Each row is one of 16 single layers, and the columns give its minimum direct gap and effective electron mass as calculated with GLLB-SC using GPAW. The structures themselves were relaxed with PBEsol, not with the method used for the values.

```
crystal   minimum direct gap (eV)  electron mass (mₑ)
BiSb3Te6                      1.5               0.114
PbTe                          1.8               0.139
BiSb3Se6                      1.5               0.140
BiSb3S6                       1.7               0.192
PbO                           5.1               0.414
W2MoTe6                       1.6               0.418
LiBiBr4                       4.6               0.432
Hf2SnS6                       2.7               0.451
CdS                           3.2               0.453
GaBCO                         2.8               0.552
Ba3SO6                        7.0               0.609
InBCO                         1.9               0.625
Sr3SO6                        6.7               0.633
ZrMo2O8                       5.8               0.841
As2Te3                        1.8               0.977
InCl3                         6.8               1.004
```

Start with the extremes: the effective electron mass is largest for InCl3, at 1.004 mₑ, and smallest for BiSb3Te6, at 0.114 mₑ. Crystals with a larger effective electron mass mostly have a larger minimum direct gap as well.

An exception is As2Te3: its effective electron mass is larger than that of PbO (0.977 mₑ against 0.414 mₑ), yet its minimum direct gap is smaller (1.8 eV against 5.1 eV). Mean effective electron mass: 0.149 mₑ for the 3 crystals that contain antimony, 0.581 mₑ for all others. A similar effective electron mass does not mean a similar minimum direct gap. InBCO and Sr3SO6 have an effective electron mass of 0.625 mₑ and 0.633 mₑ, but a minimum direct gap of 1.9 eV and 6.7 eV.